**Table of formation energy and volume per atom for crystals that contain cadmium**

We calculate the formation energy and volume per atom of 20 crystals that contain cadmium with PET-MAD-S 1.6, using UPET, and collect the results in the table below. The formula alone fixes the mean atomic mass, so this column does not come from the calculations.

```
crystal                     formation energy (eV/atom)  mean atomic mass (u)  volume per atom (Å³)
Cd2SnF6 (Cmmm)                                 −2.4409                    51                  14.0
CdCu2 (P6_3/mmc)                                0.0005                    80                  14.3
Be4CdS5 (R3m)                                  −1.0708                    31                  16.3
RbCdF3 (cubic perovskite)                      −2.7379                    51                  17.1
Li2CdSn (Heusler)                              −0.3313                    61                  18.4
Zn4CdSe4S (Imm2)                               −0.8691                    72                  23.2
CdPtAs2 (R3m)                                   0.0126                   114                  24.4
Zn2Cd2TeS3 (Pm)                                −0.7985                    72                  24.5
MgCdSeS (Pmm2)                                 −1.1805                    62                  25.7
SrCd2S3 (Cmmm)                                 −1.1019                    68                  25.8
Al3InCd2Se8 (C2)                               −0.9162                    75                  26.7
KYCdAs2 (Cmc2_1)                               −0.9097                    78                  26.9
BaCd2S3 (Cmmm)                                 −1.1641                    76                  27.8
ZnCdBi4Se8 (C2)                                −0.3646                   118                  29.0
In2CdSe4 (I-4)                                 −0.7372                    94                  29.3
HgCdSe2 (Pmn2_1)                               −0.5089                   118                  29.3
Cd4Te3Se (I-42m)                               −0.6212                   114                  33.6
CsCdBr3 (cubic perovskite)                     −1.5889                    97                  33.9
CdTe (zinc blende)                             −0.5825                   120                  35.2
CdHg3Te4 (P-4m2)                               −0.3045                   153                  35.5
```

CdHg3Te4 has the largest volume per atom in the table, 35.5 Å³, and Cd2SnF6 has the smallest, 14.0 Å³. In general, a larger volume per atom goes with a higher mean atomic mass in this table. MgCdSeS does not fit this tendency: its volume per atom is larger than that of CdCu2 (25.7 Å³ against 14.3 Å³), yet its mean atomic mass is lower, 62 u against 80 u. Averaged over the 4 crystals that contain tellurium, the volume per atom comes to 32.2 Å³. The other crystals give a mean of 23.9 Å³.